### Properties of crystals of space group P-3m1: minimum direct gap and volume per atom

This table collects calculated minimum direct gap and volume per atom for 8 crystals of space group P-3m1. All values come from SCAN calculations carried out in VASP.

| crystal | minimum direct gap (eV) | volume per atom (Å³) |
|---|---|---|
| Li2InRhO4 | 0.9 | 12.52 |
| KAgI2 | 2.9 | 35.09 |
| Li2GaRhO4 | 1.4 | 11.21 |
| CsInMo2O8 | 4.6 | 19.92 |
| Ag2PtF6 | 2.5 | 12.60 |
| Li2AlRhO4 | 2.0 | 10.65 |
| BaHfSb2O8 | 3.1 | 17.63 |
| KAgCl2 | 3.2 | 25.16 |

The minimum direct gap ranges from 0.9 eV for Li2InRhO4 to 4.6 eV for CsInMo2O8. A larger minimum direct gap generally goes with a larger volume per atom in this table, with some exceptions.

The tendency does not hold for CsInMo2O8 and KAgI2. With a minimum direct gap of 4.6 eV, CsInMo2O8 exceeds KAgI2 (2.9 eV), while its volume per atom of 19.92 Å³ is smaller than the 35.09 Å³ of KAgI2. Li2AlRhO4 and Li2InRhO4 also depart from the tendency: Li2AlRhO4 has the larger minimum direct gap (2.0 eV against 0.9 eV), yet its volume per atom of 10.65 Å³ is smaller than the 12.52 Å³ of Li2InRhO4. In the series Li2AlRhO4 2.0 eV, Li2GaRhO4 1.4 eV, Li2InRhO4 0.9 eV, only one element changes, moving down a group, and the minimum direct gap falls at each step.